Table of electron affinity, ionisation energy and minimum direct gap for films with (11-20) faces

The table lists the electron affinity, ionisation energy and minimum direct gap of 9 films with (11-20) faces, calculated with PBEsol in VASP 6.6.1. All structures had been relaxed with PBE prior to the calculations reported here.

| crystal | crystal structure | film | electron affinity (eV) | ionisation energy (eV) | minimum direct gap (eV) |
|---|---|---|---|---|---|
| KYS2(11-20) | R-3m | 10.1 Å | 2.50 | 4.5 | 1.99 |
| SiGe(11-20) | P-3m1 | 9.9 Å, H-capped | 3.51 | 4.6 | 1.24 |
| Si3Ge(11-20) | R3m | 7.8 Å, H-capped | 3.56 | 4.7 | 1.11 |
| SiC(11-20) | P-6m2 | 7.7 Å | 4.41 | 5.3 | 1.02 |
| Al2PN(11-20) | P3m1 | 7.0 Å | 3.88 | 5.3 | 1.47 |
| BP(11-20) | R-3m | 8.1 Å | 5.10 | 5.4 | 0.43 |
| InN(11-20) | wurtzite | 9.0 Å | 5.04 | 5.4 | 0.40 |
| CdHgSeS(11-20) | P3m1 | 8.6 Å | 4.62 | 5.8 | 1.17 |
| ZnO(11-20) | wurtzite | 9.9 Å | 4.98 | 6.2 | 1.20 |

Of all entries, the largest minimum direct gap belongs to KYS2(11-20) (1.99 eV) and the smallest minimum direct gap to InN(11-20) (0.40 eV). Crystals with a larger minimum direct gap generally have a smaller electron affinity. Take ZnO(11-20) and Si3Ge(11-20). The minimum direct gap of ZnO(11-20) is larger, 1.20 eV against 1.11 eV, but its electron affinity, 4.98 eV, is larger than that of Si3Ge(11-20), 3.56 eV.